Computed effective electron mass, density, band gap and effective hole mass of crystals that contain oxygen

Below are the effective electron mass, density, band gap and effective hole mass of 6 crystals that contain oxygen, all calculated with PBEsol using VASP.

| crystal | electron mass (mₑ) | density (g/cm³) | band gap (eV) | hole mass (mₑ) |
|---|---|---|---|---|
| GeNi2O4 (spinel) | 0.734 | 6.121 | 0.598 | 1.6 |
| Hf3SnO8 (I-42m) | 0.671 | 9.839 | 3.650 | 1.4 |
| Zr2SiGeO8 (Pm) | 0.532 | 5.331 | 2.319 | 1.9 |
| ZrHf3Zn4O12 (R3) | 0.408 | 7.820 | 3.567 | 2.7 |
| CdAl2O4 (Imma) | 0.289 | 5.147 | 2.055 | 1.1 |
| Zn3BeO4 (P3m1) | 0.236 | 5.265 | 1.230 | 0.7 |

Where the density is higher, the effective electron mass is mostly larger too. An exception to this is Hf3SnO8. Its density (9.839 g/cm³) is higher than that of GeNi2O4 (6.121 g/cm³), yet its effective electron mass (0.671 mₑ) is smaller than the 0.734 mₑ of GeNi2O4. For Zr2SiGeO8 the effective electron mass is 0.532 mₑ and for Zn3BeO4 it is 0.236 mₑ, a clear difference, even though their density values, 5.331 g/cm³ and 5.265 g/cm³, are nearly the same. The density is highest for Hf3SnO8 (9.839 g/cm³) and lowest for CdAl2O4 (5.147 g/cm³).